I calculated the minimum direct gap, Young's modulus and lattice parameter a of 7 crystals of space group P-6m2 with HSE06 in VASP 6.6.1, and the results are in the table below. The mean atomic mass in the table is not a result of the calculations. It follows directly from the formula.

```
crystal    mean atomic mass (u)  minimum direct gap (eV)  Young's modulus (GPa)  a (Å)
Ga2CuAgO4                    47                    3.083                 145.39  2.994
Al2CuAgO4                    36                    3.460                 184.05  2.873
CsZnAs                       91                    1.126                  53.89  4.272
CsZnSb                      107                    1.147                  42.03  4.590
CsZnP                        76                    1.530                  59.71  4.129
Y2CuAgO4                     52                    3.894                  97.19  3.513
Sc2CuAgO4                    41                    3.638                 121.18  3.227
```

The lattice parameter a and the Young's modulus put these crystals in opposite orders, all the way through. In the series CsZnP 59.71 GPa, CsZnAs 53.89 GPa, CsZnSb 42.03 GPa, only one element changes, moving down a group of the periodic table, and the Young's modulus falls at every step. The lowest Young's modulus belongs to CsZnSb, at 42.03 GPa. The highest belongs to Al2CuAgO4, at 184.05 GPa. On average, the Young's modulus is 136.95 GPa for the 4 crystals that contain oxygen and 51.88 GPa for the remaining ones.